This table holds calculated maximum shift of a host atom and defect formation energy for 11 hydrogen interstitials. The calculations used PBE as implemented in VASP.

```
crystal,crystal structure,defect,max. shift of a host atom (Å),defect formation energy (eV)
NbSiC2,P6_3mc,"H interstitial, cell of 33 atoms",0.042,-0.1
Ni,fcc,"H interstitial, cell of 28 atoms",0.034,0.1
Ga2PN,R3m,"H interstitial, cell of 29 atoms",0.641,0.2
Hf3NbO8,Pmm2,"H interstitial, cell of 25 atoms",0.618,0.5
MgHg2,I4/mmm,"H interstitial, cell of 28 atoms",0.317,0.8
PtSb,NiAs type,"H interstitial, cell of 33 atoms",0.215,1.1
CaMg2As2,P-3m1,"H interstitial, cell of 31 atoms",0.104,1.5
MgCd5Se3S3,P3m1,"H interstitial, cell of 37 atoms",0.614,1.6
TaW2N3,P-6m2,"H interstitial, cell of 25 atoms",0.061,1.7
ScAl2N3,P-3m1,"H interstitial, cell of 37 atoms",0.075,1.9
Si5SnC6,P31m,"H interstitial, cell of 37 atoms",0.505,3.2
```

In this set, the maximum shift of a host atom is no guide to the defect formation energy. The H interstitial in Ni sits at the bottom in maximum shift of a host atom with 0.034 Å. The H interstitial in Ga2PN sits at the top with 0.641 Å.

All defects are taken as neutral, with energies for atoms exchanged with the pure elements.